# Calculated maximum zone-centre phonon frequency without LO shift and lattice parameter c of crystals of space group P-31m

The table lists the maximum zone-centre phonon frequency without LO shift and lattice parameter c of 7 crystals of space group P-31m, calculated with PET-MAD-S 1.6 in UPET 0.3.1.

```
crystal      max. phonon at Γ, no LO shift (cm⁻¹)  c (Å)
Mg5ZnTe6                                      288  6.834
Zr10AlGaPb6                                   328  5.962
Zr10AlGaSb6                                   348  5.866
Zr10AlGaSi6                                   372  5.666
SrBi2O6                                       575  5.380
SrRu2O6                                       649  5.101
Nb2PbO6                                       726  5.323
```

Nb2PbO6 marks the upper end of the maximum zone-centre phonon frequency without LO shift range with 726 cm⁻¹, and Mg5ZnTe6 the lower end with 288 cm⁻¹. Where the maximum zone-centre phonon frequency without LO shift is higher, the lattice parameter c is usually smaller. Nb2PbO6 and SrRu2O6 do not follow this: Nb2PbO6 has the higher maximum zone-centre phonon frequency without LO shift (726 cm⁻¹ against 649 cm⁻¹), but its lattice parameter c is larger (5.323 Å against 5.101 Å). Averaged over the 3 crystals that contain oxygen, the maximum zone-centre phonon frequency without LO shift is 650 cm⁻¹, against 334 cm⁻¹ for the rest.